Table of volume per atom and shear modulus for crystals of space group P1

The following table holds the volume per atom and shear modulus of 8 crystals of space group P1. The values come from calculations in SevenNet 0.13.0 with SevenNet-l3i5+D3(BJ). The mean atomic mass is taken from the formula, not calculated.

```
crystal     volume per atom (Å³)  shear modulus (GPa)  mean atomic mass (u)
GeSnSe2S2                   26.3                 8.30                 68.90
YTaBr7Cl                    32.1                 5.36                 86.46
Si2GeSnO8                   16.4                16.33                 31.29
YTaBr7F                     31.5                 4.42                 84.82
Mg4Si3GeN8                  10.9                96.90                 22.89
AlIn3P2O10                  12.6                39.28                 37.09
ZrSi4GeN8                   10.7                81.01                 27.73
Si11GeN16                   10.6               124.02                 21.63
```

Across the table, the mean atomic mass mostly decreases as the shear modulus increases. The tendency does not hold for YTaBr7Cl compared with YTaBr7F. Although the shear modulus of YTaBr7Cl is higher, at 5.36 GPa against 4.42 GPa, its mean atomic mass of 86.46 u is higher than the 84.82 u of YTaBr7F.